This table holds calculated volume per atom, band gap and effective hole mass for 14 crystals of 5 elements. The method was PBE, run in VASP 6.6.1. The mean atomic mass was worked out from the formula. The calculations did not produce it.

```
crystal	structure	volume per atom (Å³)	band gap (eV)	mean atomic mass (u)	hole mass (mₑ)
ZnAl3GaCdO8	P-1	10.61	1.9	32.6	1.31
ScAlGaBiO6	R3	11.27	3.1	44.7	1.88
ScAl2Ga4InN8	I-4m2	12.32	1.7	37.8	0.48
CaHfTiPbO6	P-42_1m	12.79	1.9	57.0	1.47
Y4Sc2AlInN8	Pm	12.95	0.6	43.7	0.67
SrCaWMoO8	I-4	14.39	3.7	44.6	2.53
Y3ScZrHfO10	Cm	15.26	4.4	46.3	1.77
KZrTiBiO6	Cm	17.54	3.1	48.3	0.98
Al4GaInAs4P2	Pmm2	23.51	1.3	54.5	0.22
Zn3Cd3Te2Se2S2	Pc	27.15	0.6	84.2	0.19
K4NbVAg2S8	F222	28.15	1.4	48.3	1.57
AlGaIn2Te2S2	C2	29.98	0.5	80.7	0.44
Mg5CdTe3Se2S	Cm	30.27	1.4	67.2	0.54
Mg2ZnCd2Hg3Te8	Cm	35.10	0.4	122.6	0.12
```

Crystals with a larger band gap mostly have a larger effective hole mass as well. KZrTiBiO6 is an exception. Its band gap is larger than that of K4NbVAg2S8, 3.1 eV against 1.4 eV. Yet its effective hole mass is smaller, 0.98 mₑ against 1.57 mₑ. 6 crystals in the table contain oxygen. Their mean band gap is 3.0 eV. The others average 1.0 eV.

Band gaps calculated with PBE are usually smaller than measured ones.